The table contains 9 gold-doped crystals. For each crystal it shows the distance to the site's neighbours, substitution energy and change in volume per atom, calculated with MACE-MPA-0 in MACE.

\begin{tabular}{lrrrrr}
\hline
crystal & crystal structure & defect & mean distance to neighbours (Å) & substitution energy (eV) & change in volume (\%) \\
\hline
HfZn2 & cubic Laves & Au-doped, cell of 24 atoms & 2.650 & -0.1 & 1.0 \\
CdSe & zinc blende & Au-doped, cell of 32 atoms & 2.652 & 1.5 & -0.5 \\
Ga2Pt & antifluorite & Au-doped, cell of 24 atoms & 2.677 & 1.0 & 1.1 \\
Al3NiPtRh & Amm2 & Au-doped, cell of 24 atoms & 2.693 & 0.8 & 2.4 \\
AlCu & NiAs type & Au-doped, cell of 36 atoms & 2.743 & -0.3 & 1.3 \\
PtIr3 & Cmmm & Au-doped, cell of 32 atoms & 2.764 & 1.1 & 0.3 \\
Ru & fcc & Au-doped, cell of 27 atoms & 2.775 & 1.0 & 0.6 \\
Mo & bcc & Au-doped, cell of 32 atoms & 2.792 & 1.3 & 0.4 \\
Pt & fcc & Au-doped, cell of 27 atoms & 2.824 & 0.3 & 0.4 \\
\hline
\end{tabular}

When the crystals are compared by change in volume per atom, those with a larger change in volume per atom mostly have a lower substitution energy. Au-doped Ga2Pt and Au-doped Pt do not follow this tendency. Au-doped Ga2Pt has the larger change in volume per atom (1.1 % against 0.4 %), but its substitution energy is higher (1.0 eV against 0.3 eV). The tendency also fails for Au-doped Al3NiPtRh and Au-doped HfZn2. Au-doped Al3NiPtRh has the larger change in volume per atom of the two (2.4 % and 1.0 %), yet the substitution energy of Au-doped Al3NiPtRh, 0.8 eV, is higher than the -0.1 eV of Au-doped HfZn2.

Defect energies in this section are for neutral defects, with atoms exchanged with the pure elements.